The table lists the mean nearest-neighbour distance, density and density of states near the Fermi level of 12 crystals that contain sulfur, calculated with LDA in SIESTA 5.4.2.

| crystal | structure | mean nearest-neighbour distance (Å) | density (g/cm³) | DOS within 0.2 eV of the Fermi level (states/eV per atom) |
|---|---|---|---|---|
| LiTaS3 | Amm2 | 2.29 | 4.4 | 0.019 |
| V3S4 | C2/m | 2.31 | 4.6 | 0.669 |
| VS2 | CdI2 type | 2.32 | 4.1 | 0.655 |
| ZnAu2GeSe2S2 | Fmm2 | 2.36 | 7.0 | 0.121 |
| Ta2PdS6 | C2/m | 2.38 | 6.8 | 0.145 |
| ReWS4 | P-6m2 | 2.39 | 8.3 | 0.533 |
| Mo3Se2S4 | P3m1 | 2.43 | 6.0 | 0.372 |
| TaPtSe2S2 | C2/m | 2.46 | 8.4 | 0.570 |
| InAuTeS | R3m | 2.53 | 7.3 | 0.077 |
| PtSnTe2S2 | P2/m | 2.54 | 7.4 | 0.300 |
| MgZn3Sb2S | P4/mmm | 2.65 | 5.1 | 0.318 |
| HgS | NiAs type | 2.73 | 9.5 | 0.178 |

The mean nearest-neighbour distance ranges from 2.29 Å for LiTaS3 to 2.73 Å for HgS. The density and the mean nearest-neighbour distance tend to rise together. Where the density is higher, the mean nearest-neighbour distance is mostly larger. The tendency does not hold for ReWS4 and MgZn3Sb2S. Although ReWS4 has the higher density, 8.3 g/cm³ against 5.1 g/cm³, its mean nearest-neighbour distance of 2.39 Å is smaller than the 2.65 Å of MgZn3Sb2S.